Calculated change in volume per atom, substitution energy and distance to the site's neighbours of germanium-doped crystals

For 13 germanium-doped crystals, the change in volume per atom, substitution energy and distance to the site's neighbours were calculated with PET-OMat-S+D3(BJ), using UPET. The results are gathered in the table below.

| crystal | crystal structure | defect | change in volume (%) | substitution energy (eV) | mean distance to neighbours (Å) |
|---|---|---|---|---|---|
| Sb2Te2Se | R-3m | Ge-doped, cell of 35 atoms | -1.190 | 0.002 | 2.984 |
| GaIn4AsP4 | R3m | Ge-doped, cell of 30 atoms | 0.884 | 1.321 | 2.582 |
| AlGaIn2Se3S | P3m1 | Ge-doped, cell of 32 atoms | 1.378 | 1.591 | 2.606 |
| Al4Se3S | P3m1 | Ge-doped, cell of 32 atoms | -0.400 | 1.172 | 2.488 |
| InBi3Se6 | Cm | Ge-doped, cell of 30 atoms | -2.040 | 0.492 | 2.884 |
| ZnSi2SnO7 | C2 | Ge-doped, cell of 33 atoms | 1.369 | 3.463 | 1.768 |
| HfS3 | P2_1/m | Ge-doped, cell of 32 atoms | 0.081 | 4.056 | 2.815 |
| YSc2InN4 | Pmmm | Ge-doped, cell of 32 atoms | -1.722 | 0.566 | 2.160 |
| GaInAsP | P3m1 | Ge-doped, cell of 36 atoms | -1.088 | 0.594 | 2.401 |
| Cs2SiF6 | Fm-3m | Ge-doped, cell of 36 atoms | 0.979 | 3.453 | 1.839 |
| Ga2TeSe | P6_3mc | Ge-doped, cell of 32 atoms | -0.069 | 0.841 | 2.615 |
| B2SbAs | R3m | Ge-doped, cell of 28 atoms | -1.922 | -0.435 | 2.080 |
| Cd2Si2As3P | C2 | Ge-doped, cell of 32 atoms | 0.980 | 1.067 | 2.454 |

No clear connection between the distance to the site's neighbours and the change in volume per atom can be seen among the crystals listed. Ge-doped AlGaIn2Se3S and Ge-doped Ga2TeSe have nearly the same distance to the site's neighbours (2.606 Å and 2.615 Å), but clearly different changes in volume per atom: 1.378 % and -0.069 %. Among the crystals, 3 contain silicon. Their mean distance to the site's neighbours is 2.020 Å, against 2.562 Å for the other crystals. Among the crystals in the table, Ge-doped Sb2Te2Se has the largest distance to the site's neighbours (2.984 Å), and Ge-doped ZnSi2SnO7 has the smallest distance to the site's neighbours (1.768 Å).

The defects are neutral, and their energies refer to atoms exchanged with the pure elements.